For this screening we calculated the volume per atom and shear modulus of 12 crystals that contain sulfur using vdW-DF-cx as implemented in SIESTA 5.4.2, and the results are collected in the table.

| crystal | structure | volume per atom (Å³) | shear modulus (GPa) |
|---|---|---|---|
| WS2 | Pa-3 | 16.96 | 60.2 |
| GeS2 | Pa-3 | 18.41 | 16.3 |
| LuS | rock salt | 18.99 | 48.4 |
| ZnCuAgSnS4 | I-4 | 21.55 | 18.6 |
| GeS2 | P4_2/nmc | 21.76 | 20.9 |
| ZrS2 | CdI2 type | 21.76 | 29.9 |
| HfS2 | CdI2 type | 21.85 | 28.8 |
| GaS | R-3m | 21.97 | 22.2 |
| CaS | rock salt | 22.74 | 42.8 |
| SnS2 | R-3m | 23.25 | 23.8 |
| Sb2S3 | R-3m | 24.06 | 27.2 |
| Sn2PbSe2S | P3m1 | 27.12 | 31.1 |

The shear modulus spans from 16.3 GPa for GeS2 (Pa-3) up to 60.2 GPa for WS2. Across this set, knowing the shear modulus of a crystal says little about its volume per atom.